We calculated the formation energy and band gap of 9 crystals that contain magnesium at the SG4 level with VASP. The values are listed in the table below.

| crystal | structure | formation energy (eV/atom) | band gap (eV) |
|---|---|---|---|
| MgCu2GeSe4 | I-4 | -0.43 | 0.19 |
| MgHfN2 | I4_1/amd | -1.53 | 0.68 |
| MgGeBi2 | I-42d | 0.16 | 0.00 |
| MgGa2SiAs4 | Aem2 | -0.22 | 0.25 |
| MgCd4Te5 | R3m | -0.42 | 0.93 |
| MgGa2SiAs4 | Ama2 | -0.20 | 0.00 |
| Mg3BeC2 | Pn-3m | 0.40 | 0.55 |
| MgGeSbAs | P-4 | -0.07 | 0.43 |
| MgBe7C4 | P-43m | 0.00 | 0.77 |

The values of formation energy span the interval between -1.53 eV/atom, for MgHfN2, and 0.40 eV/atom, for Mg3BeC2. Within this set, the formation energy shows no systematic dependence on the band gap.